### Lattice parameter a and band gap of crystals of space group P222_1 that contain sulfur, calculated values

Calculated lattice parameter a and band gap of 7 crystals of space group P222_1 that contain sulfur are collected in the table. All values were obtained with PBEsol in VASP.

\begin{tabular}{lrr}
\hline
crystal & a (Å) & band gap (eV) \\
\hline
Li2ScInS4 & 5.6620 & 2.642 \\
GeSnS4 & 5.6710 & 2.055 \\
Sc2CuAgS4 & 5.5056 & 1.255 \\
Al2AgAuS4 & 5.5792 & 1.209 \\
GaInAu2S4 & 5.6718 & 0.000 \\
In2AgAuS4 & 5.7604 & 0.000 \\
InTlAu2S4 & 5.7737 & 0.000 \\
\hline
\end{tabular}

The lattice parameter a spans from 5.5056 Å for Sc2CuAgS4 to 5.7737 Å for InTlAu2S4. The band gap mostly decreases as the lattice parameter a increases. Li2ScInS4 departs from this trend. Its lattice parameter a is larger than that of Sc2CuAgS4 (5.6620 Å against 5.5056 Å), yet its band gap is larger (2.642 eV against 1.255 eV). The mean lattice parameter a is 5.7170 Å among the 4 crystals that contain indium and 5.5853 Å among the rest. Li2ScInS4 and GaInAu2S4 are close in lattice parameter a (5.6620 Å versus 5.6718 Å) but differ clearly in band gap (2.642 eV versus 0.000 eV).